The table below lists the maximum atomic spin moment and density of states near the Fermi level of 7 crystals that contain selenium, which I calculated with vdW-DF in SIESTA. The structures were relaxed beforehand with PBE+D3(BJ), not with the method used here.

```
crystal     structure  max. spin moment of an atom (μB)  DOS within 0.2 eV of the Fermi level (states/eV per atom)
VWSe2S2         P-6m2                               0.7                                                       0.36
ReWSe2S2        P-6m2                               0.0                                                       0.51
Hf2VSe6          C2/m                               1.4                                                       0.51
ReWTeSe3         P3m1                               0.1                                                       0.54
VPt2Te2Se4       C2/m                               1.7                                                       0.54
VSe2        CdI2 type                               0.6                                                       0.57
TiReSe2S2       P-6m2                               0.4                                                       0.69
```

In this set, knowing the maximum atomic spin moment of a crystal tells me little about its density of states near the Fermi level. The density of states near the Fermi level ranges from 0.36 states/eV per atom for VWSe2S2 to 0.69 states/eV per atom for TiReSe2S2. Taking only the 3 crystals that contain tungsten, I get a mean density of states near the Fermi level of 0.47 states/eV per atom, against 0.58 states/eV per atom for all other entries.